None of the numbers below were measured. The change in volume per atom, distance to the site's neighbours and maximum gap near the Fermi level of these 15 point defects in crystals that contain tantalum were calculated with r2SCAN in the unnamed code.

\begin{tabular}{lrrrrr}
\hline
crystal & crystal structure & defect & change in volume (\%) & mean distance to neighbours (Å) & max. gap near the Fermi level (eV) \\
\hline
Li2TaNbO6 & R3 & Zr-doped, cell of 40 atoms & 1.3 & 2.088 & 3.929 \\
TaBiO4 & P-1 & S-doped, cell of 24 atoms & 3.9 & 2.448 & 2.743 \\
TaNO & P2\_1/c & Hf-doped, cell of 24 atoms & 1.2 & 2.164 & 2.341 \\
MgTa2O6 & P4\_2/mnm & Cu-doped, cell of 36 atoms & 0.0 & 2.103 & 1.423 \\
YScTa2O8 & P2 & 12.5\% F & 0.3 & 2.232 & 3.214 \\
LiTaO3 & R3c & Ag-doped, cell of 70 atoms & -0.3 & 2.013 & 2.960 \\
ScTaO4 & Pc & 12.5\% F & 1.5 & 2.170 & 3.339 \\
KTaO3 & cubic perovskite & 8.33\% N & 1.2 & 2.031 & 1.577 \\
TaNbO5 & Immm & Ti-doped, cell of 28 atoms & -0.7 & 1.933 & 2.338 \\
Ba2LaTaO6 & R-3 & S-doped, cell of 30 atoms & 3.4 & 2.554 & 3.276 \\
Ta2O5 & Cmmm & 8.33\% Sn & 0.7 & 2.042 & 2.894 \\
LaTaO4 & Cmc2\_1 & Sn-doped, cell of 24 atoms & -0.1 & 2.050 & 3.160 \\
Ta3N5 & Cmcm & 16.7\% Sn & 2.1 & 2.174 & 1.847 \\
TaInO4 & P2/c & 12.5\% Zn & -0.7 & 2.114 & 4.167 \\
CaTa4O11 & P6\_322 & Nb-doped, cell of 32 atoms & 0.1 & 1.992 & 3.845 \\
\hline
\end{tabular}

In this table, maximum gap near the Fermi level and distance to the site's neighbours show no clear connection. Of all the crystals here, TaInO4 with 12.5% Zn has the largest maximum gap near the Fermi level (4.167 eV) and Cu-doped MgTa2O6 the smallest (1.423 eV).